The table listed the elastic constant C12, elastic constant C11 and mean nearest-neighbour distance of 17 crystals that contain antimony, calculated with PET-MAD-S 1.6 in UPET. Mean atomic masses were taken from the composition given by each formula and were not part of the calculated results.

<table>
<tr><th>crystal</th><th>structure</th><th>C12 (GPa)</th><th>C11 (GPa)</th><th>mean atomic mass (u)</th><th>mean nearest-neighbour distance (Å)</th></tr>
<tr><td>BeAuSb</td><td>P6_3mc</td><td>93.13</td><td>109.2</td><td>109.25</td><td>2.475</td></tr>
<tr><td>GaIn2B3Sb6</td><td>P3m1</td><td>29.62</td><td>90.2</td><td>88.53</td><td>2.427</td></tr>
<tr><td>SrSn2Sb2</td><td>P-3m1</td><td>52.95</td><td>45.9</td><td>113.71</td><td>3.066</td></tr>
<tr><td>CuSbS2</td><td>P3m1</td><td>51.34</td><td>106.9</td><td>62.36</td><td>2.392</td></tr>
<tr><td>Al8SbAs3P4</td><td>R3m</td><td>41.88</td><td>130.5</td><td>42.89</td><td>2.411</td></tr>
<tr><td>Pt4Pb7Sb</td><td>R3</td><td>68.82</td><td>91.0</td><td>196.04</td><td>2.743</td></tr>
<tr><td>GaIn2Sb2P</td><td>P3m1</td><td>31.99</td><td>85.4</td><td>95.64</td><td>2.617</td></tr>
<tr><td>Zr3W3Sb2</td><td>R32</td><td>107.81</td><td>245.0</td><td>133.59</td><td>2.734</td></tr>
<tr><td>Ga3In2SbAs4</td><td>R3m</td><td>33.86</td><td>96.1</td><td>86.03</td><td>2.526</td></tr>
<tr><td>Al3In2SbAs4</td><td>R3m</td><td>39.77</td><td>104.1</td><td>73.20</td><td>2.507</td></tr>
<tr><td>Ga5SbAs2N4</td><td>P3m1</td><td>85.76</td><td>170.7</td><td>56.35</td><td>2.049</td></tr>
<tr><td>In4Sb3P</td><td>P-4m2</td><td>21.69</td><td>83.2</td><td>106.94</td><td>2.741</td></tr>
<tr><td>In6SbAs3N2</td><td>P3m1</td><td>49.68</td><td>92.7</td><td>88.62</td><td>2.414</td></tr>
<tr><td>GaIn3Sb2As2</td><td>P3m1</td><td>35.89</td><td>86.7</td><td>100.94</td><td>2.622</td></tr>
<tr><td>AlGaIn2Sb2As2</td><td>P-4m2</td><td>23.22</td><td>95.0</td><td>89.96</td><td>2.611</td></tr>
<tr><td>CaPb2SbP</td><td>P3m1</td><td>21.38</td><td>62.2</td><td>121.44</td><td>2.915</td></tr>
<tr><td>SrMg2Sb2</td><td>P-3m1</td><td>22.66</td><td>74.3</td><td>75.95</td><td>2.977</td></tr>
</table>

The table showed a tendency for crystals of higher elastic constant C11 to have a smaller mean nearest-neighbour distance. The tendency did not hold for Zr3W3Sb2 and In6SbAs3N2. With a higher elastic constant C11 (245.0 GPa against 92.7 GPa), Zr3W3Sb2 nevertheless had the larger mean nearest-neighbour distance of the two (2.734 Å against 2.414 Å). No crystal in the table exceeded Zr3W3Sb2 in elastic constant C11, which came to 245.0 GPa, and none fell below SrSn2Sb2, at 45.9 GPa.